This table holds calculated electron affinity, ionisation energy, surface energy and band gap for 8 films that contain oxygen. The calculations used r2SCAN+D3(BJ) and were run in the unnamed plane-wave code.

| crystal | crystal structure | film | electron affinity (eV) | ionisation energy (eV) | surface energy (J/m²) | band gap (eV) |
|---|---|---|---|---|---|---|
| KClO3(11-20) | R3m | 17.1 Å | 1.087 | 6.7 | 0.27 | 5.580 |
| LiTaO3(11-20) | R3c | 7.7 Å | 3.758 | 7.3 | 1.77 | 3.591 |
| MgTiO3(11-20) | R3c | 10.1 Å | 4.014 | 7.3 | 1.81 | 3.298 |
| ScInCdO4(11-20) | R3m | 8.5 Å | 3.625 | 5.6 | 1.30 | 2.021 |
| Nb2O5(010) | Pmmn | 19.3 Å | 4.462 | 6.1 | 0.93 | 1.618 |
| Ag2CO3(001) | P2_1/m | 9.8 Å | 5.060 | 6.4 | 0.64 | 1.336 |
| Ag2SeO4(001) | Fddd | 12.5 Å | 5.397 | 6.5 | 0.50 | 1.108 |
| CaRu2O6(11-20) | P-31m | 10.4 Å | 5.100 | 5.4 | 1.05 | 0.277 |

MgTiO3(11-20) has the highest surface energy in the table, at 1.81 J/m². KClO3(11-20) has the lowest, at 0.27 J/m². For these crystals, the ionisation energy and the surface energy appear unrelated.